For 10 point defects in crystals that contain tellurium we calculated the distance to the site's neighbours and maximum atomic spin moment with PBEsol, using VASP 6.6.1. The results are collected in the table below.

```
crystal,crystal structure,defect,mean distance to neighbours (Å),max. spin moment of an atom (μB)
Cd3TeO6,P2_1/c,4.17% N,2.0105,0.49
Fe2TeO6,P4_2/mnm,4.17% P,2.0997,1.70
Li3Fe3TeO8,R-3m,6.25% P,2.3355,3.68
K3SbTe4,I-43m,"P-doped, cell of 32 atoms",2.4350,0.28
InGeSbTe4,–,"Ni-doped, sheet, cell of 28 atoms",2.6586,0.30
In2CuAgTe4,I-4,"Ti-doped, cell of 32 atoms",2.6723,0.73
ZnCd2Te3,I-4m2,"V-doped, cell of 30 atoms",2.6847,2.44
Hg3Te2Br2,I2_13,"Sb-doped, cell of 28 atoms",2.6914,0.19
CrGeTe3,–,"Al-doped, sheet, cell of 30 atoms",2.8024,2.99
CrTe,NiAs type,8.33% I,2.8640,3.40
```

No clear trend links distance to the site's neighbours to maximum atomic spin moment in this set of crystals. The maximum atomic spin moment spans a range from 0.19 μB for Sb-doped Hg3Te2Br2 up to 3.68 μB for Li3Fe3TeO8 with 6.25% P. Compare V-doped ZnCd2Te3 (distance to the site's neighbours 2.6847 Å) with Sb-doped Hg3Te2Br2 (distance to the site's neighbours 2.6914 Å). The distance to the site's neighbours is nearly the same, yet the maximum atomic spin moment is 2.44 μB in one case and 0.19 μB in the other.